### Table of elastic constant C33, formation energy and elastic constant C12 for crystals that contain vanadium

For 9 crystals that contain vanadium I calculated the elastic constant C33, formation energy and elastic constant C12 with PET-OMAD-S, running the calculations in UPET. The table lists the results.

| crystal | C33 (GPa) | formation energy (eV/atom) | C12 (GPa) |
|---|---|---|---|
| VW3N4 (P-6m2) | 625 | -0.6156 | 202 |
| VRh8 (I4/mmm) | 431 | -0.1798 | 112 |
| Ta5VC6 (P-3m1) | 453 | -0.6476 | 175 |
| Ti3VWC5 (R3m) | 442 | -0.6748 | 153 |
| TaV2N3 (R32) | 774 | -1.3655 | 157 |
| V3Al2WC2 (P3m1) | 328 | -0.4606 | 95 |
| NbVC2 (R3m) | 284 | 0.1157 | 176 |
| TaVC2 (P-6m2) | 547 | -0.4920 | 170 |
| V2AlC (R-3m) | 325 | -0.5331 | 93 |

As a rule, the elastic constant C33 is lower where the formation energy is higher, though not in every case. VW3N4 has a higher formation energy than Ti3VWC5 (-0.6156 eV/atom against -0.6748 eV/atom), yet its elastic constant C33 is higher (625 GPa against 442 GPa). In this table TaV2N3 reaches the highest elastic constant C33, 774 GPa, while NbVC2 has the lowest elastic constant C33, 284 GPa.